# Crystals of space group Pm-3m that contain oxygen and their bulk modulus, density of states near the Fermi level, density and formation energy

The table lists the bulk modulus, density of states near the Fermi level, density and formation energy of 9 crystals of space group Pm-3m that contain oxygen. We calculate all values with PBEsol in CP2K 2026.2.

| crystal | bulk modulus (GPa) | DOS within 0.2 eV of the Fermi level (states/eV per atom) | density (g/cm³) | formation energy (eV/atom) |
|---|---|---|---|---|
| Ba3ZnO | 32.85 | 0.97 | 5.0 | -1.04 |
| Sr3ZnO | 36.38 | 0.93 | 4.2 | -1.10 |
| Ba3GaO | 36.42 | 0.93 | 5.2 | -1.18 |
| Ca3ZnO | 48.70 | 0.61 | 3.0 | -1.24 |
| Sr3GaO | 40.89 | 0.99 | 4.3 | -1.25 |
| Ba3InO | 35.92 | 0.92 | 5.4 | -1.27 |
| Sr3InO | 40.47 | 0.94 | 4.7 | -1.33 |
| Ca3GaO | 53.32 | 0.70 | 3.2 | -1.41 |
| Ca3InO | 51.66 | 0.67 | 3.7 | -1.46 |

Most crystals follow one pattern here: the higher the density, the lower the bulk modulus. The trend breaks for Sr3InO and Sr3ZnO. Although the density of Sr3InO is higher (4.7 g/cm³, compared with 4.2 g/cm³ for Sr3ZnO), the bulk modulus of Sr3InO is higher (40.47 GPa, compared with 36.38 GPa). Here only one element changes, each time to the one below it in the same group, and the bulk modulus drops every time (Ca3ZnO 48.70 GPa, Sr3ZnO 36.38 GPa, Ba3ZnO 32.85 GPa).